Mean nearest-neighbour distance and density for a set of crystals that contain oxygen

This table summarizes mean nearest-neighbour distance and density of 6 crystals that contain oxygen, as computed at the MACE-MPA-0 level with MACE. No calculation enters the mean atomic mass, which is fixed by the formula.

| crystal | mean nearest-neighbour distance (Å) | mean atomic mass (u) | density (g/cm³) |
|---|---|---|---|
| Sc2Ga2SiO8 (C2/m) | 1.858 | 30 | 4.15 |
| SiGeSn2O8 (Cmm2) | 1.887 | 39 | 6.07 |
| Li8ZrO6 (R-3) | 1.961 | 16 | 2.91 |
| NaCoO2 (R-3m) | 2.078 | 28 | 4.72 |
| NaCaHfNbO6 (F-43m) | 2.179 | 43 | 5.35 |
| EuTiSO2 (P4/mmm) | 2.229 | 53 | 5.79 |

- The data show a tendency for mean atomic mass to be higher where density is higher.
- Compared with NaCaHfNbO6, SiGeSn2O8 has a higher density (6.07 g/cm³ versus 5.35 g/cm³) and yet a lower mean atomic mass (39 u versus 43 u).
- Because density is mean atomic mass over volume per atom, the larger volume per atom of NaCaHfNbO6 (13.37 Å³, against 10.62 Å³ for SiGeSn2O8) makes it less dense than SiGeSn2O8, even though its atoms are heavier.
- Across the set, density spans 2.91 g/cm³ (Li8ZrO6) to 6.07 g/cm³ (SiGeSn2O8).